# Results for crystals that contain gallium: electronic permittivity, minimum direct gap and static permittivity

We calculated the electronic permittivity, minimum direct gap and static permittivity of 11 crystals that contain gallium with r2SCAN, using the unnamed plane-wave code, and collected the results in this table.

```
crystal	structure	electronic relative permittivity	minimum direct gap (eV)	static relative permittivity
GaAlN2	Pmc2_1	4.75	3.6	9.0
LiGaSiSe4	I-4	5.43	3.2	8.0
GaAlN2	P4/mmm	5.90	2.9	29.2
Al3Ga2InN6	P31m	5.00	2.6	9.4
Ga2CdO4	spinel	4.11	2.5	11.0
AlGaCdSe4	I-4	6.08	2.4	9.2
AlGa4InN6	Cm	5.47	2.1	10.1
Ga4CN2O	I-42m	5.78	2.1	11.4
AlGa3AsP3	Cm	9.21	1.9	11.3
Ga2BP3	Cmc2_1	9.73	1.8	11.0
ScGaCu2S4	I-42m	7.37	1.4	10.3
```

The largest minimum direct gap in the table belongs to GaAlN2 (Pmc2_1), at 3.6 eV, and the smallest minimum direct gap belongs to ScGaCu2S4, at 1.4 eV. In most cases, the crystals with a higher electronic permittivity show a smaller minimum direct gap. Not every pair fits. The electronic permittivity of LiGaSiSe4 is higher than that of Ga2CdO4 (5.43 against 4.11), and still the minimum direct gap of LiGaSiSe4 is larger (3.2 eV against 2.5 eV). The electronic permittivity hardly tells LiGaSiSe4 and AlGa4InN6 apart (5.43 against 5.47). The minimum direct gap does, with 3.2 eV against 2.1 eV.